We computed lattice parameter c, Fermi velocity and lattice parameter b with PBEsol in Quantum ESPRESSO for 6 crystals of space group Amm2 that contain carbon, and the table gives the results.

| crystal | c (Å) | mean Fermi velocity (×10⁵ m/s) | b (Å) |
|---|---|---|---|
| CoCuBC | 7.255 | 2.73 | 3.278 |
| NiCuBC | 7.220 | 3.40 | 3.376 |
| CuRuBC | 7.474 | 3.54 | 3.513 |
| YNiC2 | 5.929 | 3.60 | 4.480 |
| FeCuBC | 7.415 | 2.58 | 3.254 |
| LaNiC2 | 6.041 | 2.95 | 4.526 |

If you compare crystals two at a time, the one with the higher Fermi velocity mostly also has the larger lattice parameter b. The tendency does not hold for CuRuBC compared with LaNiC2. Although the Fermi velocity of CuRuBC is higher, at 3.54 ×10⁵ m/s against 2.95 ×10⁵ m/s, its lattice parameter b of 3.513 Å is smaller than the 4.526 Å of LaNiC2. Among the crystals that contain nickel, 3 in number, the mean Fermi velocity is 3.32 ×10⁵ m/s. For the other crystals it is 2.95 ×10⁵ m/s.